Point defects in crystals that contain zinc: outward shift of the neighbours, defect formation energy, density of states near the Fermi level and maximum shift of a host atom

The table below lists the outward shift of the neighbours, defect formation energy, density of states near the Fermi level and maximum shift of a host atom of 7 point defects in crystals that contain zinc. All values were calculated with PBEsol in VASP.

| crystal | crystal structure | defect | mean outward shift of neighbours (Å) | defect formation energy (eV) | DOS within 0.4 eV of the Fermi level (states/eV per atom) | max. shift of a host atom (Å) |
|---|---|---|---|---|---|---|
| LaZnPd2 | P6_3/mmc | La vacancy, cell of 31 atoms | -0.07 | 3.988 | 0.5 | 0.39 |
| ZnNi2Ge | Heusler | Ge vacancy, cell of 31 atoms | 0.05 | 1.724 | 0.5 | 0.10 |
| ZnNi2Cu | Heusler | Ni vacancy, cell of 31 atoms | -0.09 | 0.960 | 0.5 | 0.11 |
| ZnPt3 | Cu3Au type | Pt vacancy, cell of 31 atoms | -0.05 | 1.719 | 0.8 | 0.08 |
| ZrZnNi4 | F-43m | Zr vacancy, cell of 23 atoms | -0.07 | 4.180 | 0.8 | 0.33 |
| ZnAl4Pd | R-3m | Pd vacancy, cell of 23 atoms | -0.08 | 3.184 | 0.3 | 0.19 |
| ZnAg6Sn | Pmm2 | Ag-on-Sn antisite, cell of 32 atoms | -0.03 | 0.115 | 0.3 | 0.05 |

Of all the crystals in the table, the Zr vacancy in ZrZnNi4 has the highest defect formation energy, 4.180 eV, and the Ag-on-Sn antisite in ZnAg6Sn has the lowest, 0.115 eV. Crystals with a higher defect formation energy mostly have a larger maximum shift of a host atom as well. The trend is not followed by the Ge vacancy in ZnNi2Ge and the Ni vacancy in ZnNi2Cu. The defect formation energy of the Ge vacancy in ZnNi2Ge is higher (1.724 eV, against 0.960 eV for the Ni vacancy in ZnNi2Cu), while the maximum shift of a host atom of the Ge vacancy in ZnNi2Ge, at 0.10 Å, is smaller than the 0.11 Å of the Ni vacancy in ZnNi2Cu.

We treat every defect as neutral, with energies given for atoms exchanged with the pure elements.